### Densities of states near the Fermi level of crystals of space group C2/m

Below are densities of states near the Fermi level of 13 crystals of space group C2/m. They come from r2SCAN+rVV10 calculations run in VASP 6.6.1. Before these calculations, the structures had been relaxed with rev-vdW-DF2. The mean atomic mass column is derived from the formula alone.

| crystal | DOS within 0.2 eV of the Fermi level (states/eV per atom) | mean atomic mass (u) |
|---|---|---|
| CoPS3 | 0.39 | 37.22 |
| Ta2PdSe6 | 0.12 | 104.68 |
| MoSn2Te6 | 0.58 | 122.11 |
| Pt3Se4S2 | 0.12 | 107.25 |
| Si3PbC | 0.19 | 60.69 |
| Ge3Te2Se2S2 | 0.42 | 77.24 |
| MoSn2Se6 | 0.28 | 89.69 |
| MnPTe3 | 0.40 | 93.74 |
| TiPS3 | 0.56 | 35.00 |
| MnAsTe3 | 0.31 | 102.53 |
| MnBiTe3 | 0.19 | 129.34 |
| AlBP2 | 0.23 | 24.93 |
| B2SbN | 0.07 | 39.35 |

Between the mean atomic mass and the density of states near the Fermi level, this table shows no clear connection. The density of states near the Fermi level ranges from 0.07 states/eV per atom for B2SbN to 0.58 states/eV per atom for MoSn2Te6.